# Net spin moment per atom, density of states near the Fermi level and degree of spin polarisation near the Fermi level in crystals that contain tin from calculations

This table lists the net spin moment per atom, density of states near the Fermi level and degree of spin polarisation near the Fermi level of 8 crystals that contain tin. The values were calculated with LDA in GPAW 26.7.0. A relaxation with PBE+D3(BJ) was done first. The calculations here use the resulting structures. The calculations did not produce the mean atomic mass. It was worked out from the formula.

<table>
<tr><th>crystal</th><th>mean atomic mass (u)</th><th>net moment per atom (μB)</th><th>DOS within 0.2 eV of the Fermi level (states/eV per atom)</th><th>degree of spin polarisation (%)</th></tr>
<tr><td>VSnSeS3 (P3m1)</td><td>57.5</td><td>0.18</td><td>0.4</td><td>74.4</td></tr>
<tr><td>VSnSe2S2 (P3m1)</td><td>65.3</td><td>0.17</td><td>0.4</td><td>68.8</td></tr>
<tr><td>VSn2Se3S3 (P3m1)</td><td>69.1</td><td>0.11</td><td>0.3</td><td>61.5</td></tr>
<tr><td>TaVSnS6 (P312)</td><td>60.3</td><td>0.09</td><td>0.5</td><td>55.7</td></tr>
<tr><td>VSnTe4 (P3m1)</td><td>113.3</td><td>0.25</td><td>0.8</td><td>53.9</td></tr>
<tr><td>VSn2Se4S2 (Cm)</td><td>74.3</td><td>0.09</td><td>0.6</td><td>49.6</td></tr>
<tr><td>VSnSe2S2 (C2/m)</td><td>65.3</td><td>0.06</td><td>0.6</td><td>18.9</td></tr>
<tr><td>VSnSe4 (C2/m)</td><td>80.9</td><td>0.06</td><td>0.6</td><td>11.9</td></tr>
</table>

In most cases, a higher degree of spin polarisation near the Fermi level goes with a larger net spin moment per atom. One exception can be seen when VSnSe2S2 (P3m1) is compared with VSnTe4. VSnSe2S2 (P3m1) has the higher degree of spin polarisation near the Fermi level, 68.8 % against 53.9 %. But its net spin moment per atom is smaller, 0.17 μB against 0.25 μB.